Calculated density, maximum zone-centre phonon frequency without LO shift and shear modulus for crystals that contain palladium

Collected here are 7 crystals that contain palladium together with their density, maximum zone-centre phonon frequency without LO shift and shear modulus, as calculated in SIESTA 5.4.2 with LDA.

| crystal | structure | density (g/cm³) | max. phonon at Γ, no LO shift (cm⁻¹) | shear modulus (GPa) |
|---|---|---|---|---|
| Ga2Pd | antifluorite | 8.1 | 187 | 18.8 |
| PdIr3 | Cu3Au type | 20.4 | 218 | 158.7 |
| Mg2Pd | antifluorite | 4.3 | 272 | 21.2 |
| In2Pd | antifluorite | 8.9 | 159 | 28.0 |
| PdPt3 | Cu3Au type | 19.7 | 220 | 76.2 |
| CuPdO2 | R-3m | 7.9 | 639 | 53.9 |
| Pd2NCl | P-4m2 | 7.5 | 741 | 18.6 |

Of the crystals in the table, PdIr3 has the highest shear modulus, at 158.7 GPa, while Pd2NCl has the lowest, at 18.6 GPa. Crystals with a higher density tend to have a higher shear modulus as well. One exception is Ga2Pd, which has a higher density than Mg2Pd (8.1 g/cm³ against 4.3 g/cm³) but a lower shear modulus (18.8 GPa against 21.2 GPa).